### Crystals of space group F-43m that contain bismuth compared by elastic constant C44, elastic constant C11, elastic constant C12 and formation energy

For 6 crystals of space group F-43m that contain bismuth, the elastic constant C44, elastic constant C11, elastic constant C12 and formation energy were calculated with MACE-MPA-0, using MACE. The results are collected in the table that follows.

```
crystal     C44 (GPa)  C11 (GPa)  C12 (GPa)  formation energy (eV/atom)
BaNaTiBiO6       64.8        248         66                      −2.184
Au4PbBi          18.2         93         74                      −0.072
NaPtRhBi         50.5         92        100                      −0.062
LiNiRhBi         43.8        104        100                      −0.138
CdPtRhBi         29.1        105        116                      −0.071
AgPtRhBi         42.4        120        127                       0.030
```

Read row by row, the table suggests that the formation energy mostly follows the elastic constant C12 upward. One departure from the rule concerns LiNiRhBi and Au4PbBi. Although LiNiRhBi has the higher elastic constant C12 (100 GPa, compared with 74 GPa), its formation energy of −0.138 eV/atom is lower than the −0.072 eV/atom of Au4PbBi. The highest formation energy in the table belongs to AgPtRhBi (0.030 eV/atom), the lowest to BaNaTiBiO6 (−2.184 eV/atom).